### Results of a calculation of ionisation energy, band gap and electron affinity for films with (010) faces

For this numerical experiment the ionisation energy, band gap and electron affinity of 11 films with (010) faces were calculated with LDA, using SIESTA 5.4.2, and the results are collected in the following table. As a preliminary step, the crystal structures had been relaxed with PBEsol, and these structures were then used unchanged.

| crystal | crystal structure | film | ionisation energy (eV) | band gap (eV) | electron affinity (eV) |
|---|---|---|---|---|---|
| Zn2SeS(010) | Cm | 3.9 Å | 6.272 | 3.413 | 2.86 |
| ZrHfO4(010) | P2_1/m | 5.4 Å | 5.957 | 2.944 | 3.01 |
| ZnSiN2(010) | Pna2_1 | 6.2 Å | 6.262 | 2.617 | 3.65 |
| MgZn3O4(010) | Cm | 8.1 Å | 6.185 | 1.867 | 4.32 |
| TlBiCl4(010) | Cmmm | 10.1 Å | 6.669 | 1.842 | 4.83 |
| Ga3AlN4(010) | Cm | 4.7 Å | 5.767 | 1.490 | 4.28 |
| AgBi2S3Cl(010) | P2_1/m | 4.0 Å | 5.517 | 1.451 | 4.07 |
| AuBiO3(010) | Ama2 | 6.6 Å | 5.751 | 1.006 | 4.74 |
| Hg4TeSeS2(010) | Cm | 10.8 Å | 5.319 | 0.676 | 4.64 |
| Li2ScBiS4(010) | C2/m | 5.7 Å | 4.945 | 0.599 | 4.35 |
| NaLiSb2Se4(010) | Cm | 14.3 Å | 4.986 | 0.346 | 4.64 |

As a rule, though not without exceptions, the crystals with a larger band gap are also those with a higher ionisation energy. Not all crystals follow the trend, as ZrHfO4(010) and TlBiCl4(010) show. The band gap is larger for ZrHfO4(010) (2.944 eV versus 1.842 eV), but the ionisation energy of ZrHfO4(010), 5.957 eV, is lower than that of TlBiCl4(010), 6.669 eV. The 3 crystals that contain zinc have a mean ionisation energy of 6.240 eV, while the remaining crystals average 5.614 eV. The calculated ionisation energy reaches its largest value for TlBiCl4(010), namely 6.669 eV, and its smallest for Li2ScBiS4(010), namely 4.945 eV.